For 8 crystals of three elements, degrees of spin polarisation near the Fermi level were computed at the PBEsol level using FLEUR MaX-R8.1 and are summarized in the table. The calculations used structures relaxed at the PBE level. Mean atomic masses are derived from the formulae and do not result from the calculations.

```
crystal                    degree of spin polarisation (%)  mean atomic mass (u)
GaFe3N (Pm-3m)                                        14.1                 50.25
Co2SiGe (Pmn2_1)                                      22.5                 54.65
MnFe5Co4 (P4/mmm)                                      5.5                 56.99
Fe6NiCu (P4/mmm)                                      45.8                 57.16
LaMn2Si2 (I4/mmm)                                     12.2                 60.99
CrPbO3 (cubic perovskite)                             99.9                 61.44
LaCrGe3 (P6_3/mmc)                                    46.8                 81.76
DyPtBi (half-Heusler)                                 92.8                188.85
```

The highest degree of spin polarisation near the Fermi level is found for CrPbO3, the lowest degree of spin polarisation near the Fermi level for MnFe5Co4. A higher mean atomic mass is mostly accompanied by a higher degree of spin polarisation near the Fermi level. MnFe5Co4 deviates from this trend: its mean atomic mass (56.99 u) exceeds that of GaFe3N (50.25 u), yet its degree of spin polarisation near the Fermi level (5.5 %) is lower than that of GaFe3N (14.1 %). LaMn2Si2 and CrPbO3 have nearly equal mean atomic mass (60.99 u and 61.44 u) but clearly different degree of spin polarisation near the Fermi level (12.2 % and 99.9 %). Crystals that contain iron (3 in total) show a mean degree of spin polarisation near the Fermi level of 21.8 %, compared with 54.8 % for the others.